**Crystals that contain zinc, calculated effective electron mass, band gap and effective hole mass**

The table lists the effective electron mass, band gap and effective hole mass of 7 crystals that contain zinc, calculated with WC in SIESTA 5.4.2.

```
crystal,electron mass (mₑ),band gap (eV),hole mass (mₑ)
MgZn2SeS2 (I-4m2),0.2,2.04,0.4
ZnGeN2 (Pna2_1),0.2,1.86,0.5
ScZnInO4 (R3m),0.3,1.83,0.8
ZnSe (zinc blende),0.1,1.33,0.2
TiZn2PbO6 (R3),0.4,1.25,2.0
Mg2Zn3CdSe6 (P3m1),0.1,1.16,0.4
MgZn2CdO4 (I-42m),0.2,0.90,0.5
```

The largest band gap in the table belongs to MgZn2SeS2, at 2.04 eV. The smallest band gap belongs to MgZn2CdO4, at 0.90 eV. Sorting by the band gap does not bring the effective electron mass into any recognizable order. Band gaps calculated with WC are usually smaller than measured ones.